**Titanium vacancies and their outward shift of the neighbours and maximum shift of a host atom**

The table that follows gathers 10 titanium vacancies together with their outward shift of the neighbours and maximum shift of a host atom. The values are not measured but calculated, with GFN1-xTB as implemented in tblite.

\begin{tabular}{lrrrr}
\hline
crystal & crystal structure & defect & mean outward shift of neighbours (Å) & max. shift of a host atom (Å) \\
\hline
Ti8N5 & P-4m2 & Ti vacancy (site 3 of 4), cell of 25 atoms & 0.13 & 0.217 \\
HfTi3N4 & P4/mmm & Ti vacancy (site 1 of 2), cell of 31 atoms & 0.10 & 0.171 \\
Ti2CN & R-3m & Ti vacancy (next to 6 N), cell of 31 atoms & 0.13 & 0.135 \\
Ti4CN & Cmmm & Ti vacancy (next to 1 C and 2 N), cell of 23 atoms & 0.09 & 0.114 \\
Ti3CN2 & C2/m & Ti vacancy (site 3 of 4), cell of 35 atoms & 0.08 & 0.113 \\
ZrTi7N4 & Amm2 & Ti vacancy (site 3 of 4), cell of 23 atoms & 0.06 & 0.113 \\
Ti5CN4 & C2/m & Ti vacancy (next to 2 C and 4 N), cell of 29 atoms & 0.09 & 0.112 \\
TiN & I4/mmm & Ti vacancy, −1\% biaxial strain in the (001) plane, cell of 31 atoms & 0.08 & 0.086 \\
Ti4C3N & R-3m & Ti vacancy (next to 6 C), cell of 31 atoms & 0.08 & 0.078 \\
TiC & P6\_3/mmc & Ti vacancy, cell of 31 atoms & 0.05 & 0.076 \\
\hline
\end{tabular}

On the whole, crystals with a larger maximum shift of a host atom also have a larger outward shift of the neighbours, although the rule is not without exceptions. I note an exception in the Ti vacancy in ZrTi7N4 and the Ti vacancy in TiN. Although the Ti vacancy in ZrTi7N4 has a larger maximum shift of a host atom (0.113 Å) than the Ti vacancy in TiN (0.086 Å), its outward shift of the neighbours of 0.06 Å is smaller than the 0.08 Å found for the Ti vacancy in TiN.